Calculations with PBE+D3(BJ) in GPAW give the volume per atom and density of the 13 crystals that contain copper listed in the table below. The mean atomic mass needs no calculation of this kind, since the formula determines it.

| crystal | volume per atom (Å³) | mean atomic mass (u) | density (g/cm³) |
|---|---|---|---|
| GaCuI4 (P2/m) | 30.4 | 107 | 5.839 |
| Al3Cu (P-3m1) | 14.5 | 36 | 4.136 |
| CuIrAs2I2 (P2_1/c) | 21.4 | 110 | 8.512 |
| Cu2NF (P-4m2) | 11.8 | 40 | 5.654 |
| CuSe (Pmmn) | 17.4 | 71 | 6.788 |
| InCuH2O2 (P-4m2) | 10.9 | 35 | 5.410 |
| Ga4Cu4Se5S3 (P3m1) | 21.0 | 64 | 5.062 |
| Cu3Bi2 (P-3m1) | 19.8 | 122 | 10.222 |
| YCuTe2 (P-4m2) | 25.3 | 102 | 6.687 |
| CuS2 (Pa-3) | 15.8 | 43 | 4.482 |
| CuTe2Cl (P2_1/c) | 26.0 | 89 | 5.657 |
| GaCuSb2Te5 (P3m1) | 26.8 | 113 | 6.998 |
| InCuTe2 (P-4m2) | 26.8 | 108 | 6.718 |

The volume per atom spans a range from 10.9 Å³ for InCuH2O2 up to 30.4 Å³ for GaCuI4. As a broad tendency, the crystals with the larger volume per atom are also those with the higher mean atomic mass, but the tendency admits exceptions. The tendency does not hold for GaCuI4 and Cu3Bi2. Here the crystal with the larger volume per atom, GaCuI4 (30.4 Å³ against 19.8 Å³), has the lower mean atomic mass: 107 u against 122 u. For CuIrAs2I2 the volume per atom is 21.4 Å³, for Ga4Cu4Se5S3 it is 21.0 Å³, hardly different. The mean atomic mass of the two, 110 u and 64 u, differs clearly. If we separate the 4 crystals that contain tellurium from the rest, the mean volume per atom is 26.2 Å³ in the first group and 18.1 Å³ in the second.

It should be kept in mind that such calculations say nothing about whether each of these crystals can actually be made. Some of them exist only on paper.